Calculations with PBEsol in the unnamed plane-wave code provide the effective hole mass, elastic constant C44 and Young's modulus of the 10 crystals of four elements gathered in the table below.

```
crystal     structure  hole mass (mₑ)  C44 (GPa)  Young's modulus (GPa)
Ti2GePbO6      P4/mmm           0.414       79.1                 230.42
La2MgHfO6          R3           1.101       70.3                 149.35
La2SnPbO6         R-3           1.771       33.8                 107.46
AlGa2In3P6       P31m           0.238       31.7                  98.33
Zn2AlCuS4       I-42m           0.570       49.1                  93.23
Zn2AlAgS4       I-42m           0.532       38.2                  75.08
Zn4Te2SeS        P3m1           0.221       22.2                  68.37
LiIn2AgS4         I-4           0.452       23.8                  43.37
Na2TlAgO2        I4mm           0.579        3.2                  28.89
BaNa2SiS4       I-42m           1.234       14.7                  27.63
```

- The highest Young's modulus in the table belongs to Ti2GePbO6 and the lowest to BaNa2SiS4, the two values being 230.42 GPa and 27.63 GPa.
- The elastic constant C44 broadly follows the Young's modulus, so that crystals whose Young's modulus is higher tend to have an elastic constant C44 that is higher too.
- A departure from this tendency is seen for La2SnPbO6 and Zn2AlCuS4. Of the two, La2SnPbO6 has the higher Young's modulus, 107.46 GPa compared with 93.23 GPa, whereas its elastic constant C44, 33.8 GPa, is lower than the 49.1 GPa of Zn2AlCuS4.
- Grouping the crystals shows a mean Young's modulus of 49.11 GPa for the 3 that contain silver, set against 110.68 GPa for all the others.